### Calculated minimum direct gaps of crystals of space group P4/nmm that contain oxygen

For 6 crystals of space group P4/nmm that contain oxygen, the minimum direct gaps were determined by calculation. The method was G0W0@PBE and the code was VASP 6.6.1. All structures had been optimised with PBE+D3(BJ) before the present calculations. Values of the mean atomic mass are derived from the formula rather than from the calculations.

| crystal | mean atomic mass (u) | minimum direct gap (eV) |
|---|---|---|
| Bi2Te2O | 137.8 | 1.13 |
| BiIO | 117.3 | 2.74 |
| BiBrO | 101.6 | 3.53 |
| BiClO | 86.8 | 3.76 |
| BaO | 76.7 | 4.71 |
| LiHO | 8.0 | 7.48 |

The minimum direct gap is largest for LiHO, at 7.48 eV, and smallest for Bi2Te2O, at 1.13 eV. Ordering the crystals by minimum direct gap gives exactly the reverse of the sequence obtained by ordering them by mean atomic mass, with no exceptions. The series BiClO 3.76 eV, BiBrO 3.53 eV, BiIO 2.74 eV differs only in one element, taken from successive rows of the same group, and shows a steady decrease in the minimum direct gap.